**Change in volume per atom and distance to the site's neighbours across scandium-doped crystals**

For 8 scandium-doped crystals, the table gives the change in volume per atom and distance to the site's neighbours as calculated with PET-OMAD-S in UPET.

| crystal | crystal structure | defect | change in volume (%) | mean distance to neighbours (Å) |
|---|---|---|---|---|
| TiTaSi4 | F222 | Sc-doped, cell of 36 atoms | 1.03 | 2.8639 |
| CdSnSb2 | R3m | Sc-doped, cell of 28 atoms | −0.29 | 2.8649 |
| Al3InN4 | Pm | Sc-doped, cell of 32 atoms | −0.68 | 2.0519 |
| Sr2TiRuO6 | P4/mmm | Sc-doped, cell of 40 atoms | −1.08 | 2.6298 |
| Sr3Ca2O5 | C2/m | Sc-doped, cell of 30 atoms | −3.11 | 2.2201 |
| GaAl3N4 | Pm | Sc-doped, cell of 32 atoms | 2.00 | 2.0393 |
| HfCo2Si2 | I4/mmm | Sc-doped, −1.5% biaxial strain in the (001) plane, cell of 25 atoms | 0.08 | 2.9357 |
| Sr3Ti2NbO9 | P4/mmm | Sc-doped, cell of 30 atoms | −1.17 | 2.7093 |

Of all entries, Sc-doped GaAl3N4 has the largest change in volume per atom (2.00 %) and Sc-doped Sr3Ca2O5 the smallest change in volume per atom (−3.11 %). Across these crystals, change in volume per atom and distance to the site's neighbours do not follow each other in any clear way. Averaged over the 3 crystals that contain oxygen, the change in volume per atom is −1.79 %. For the others it is 0.43 %.